Survey of elastic constant C12, elastic constant C44 and maximum atomic spin moment across crystals with the rock-salt structure

This table reports calculated elastic constant C12, elastic constant C44 and maximum atomic spin moment for 6 crystals with the rock-salt structure. All values come from PBEsol calculations performed in VASP.

| crystal | C12 (GPa) | C44 (GPa) | max. spin moment of an atom (μB) |
|---|---|---|---|
| CoH | 155 | 129.0 | 1.1 |
| SmO | 52 | 59.3 | 5.5 |
| EuS | 10 | 30.5 | 6.5 |
| EuO | 49 | 59.1 | 6.5 |
| EuSe | 7 | 23.6 | 6.6 |
| EuTe | 4 | 15.9 | 6.6 |

On the whole, a larger maximum atomic spin moment is accompanied by a lower elastic constant C12.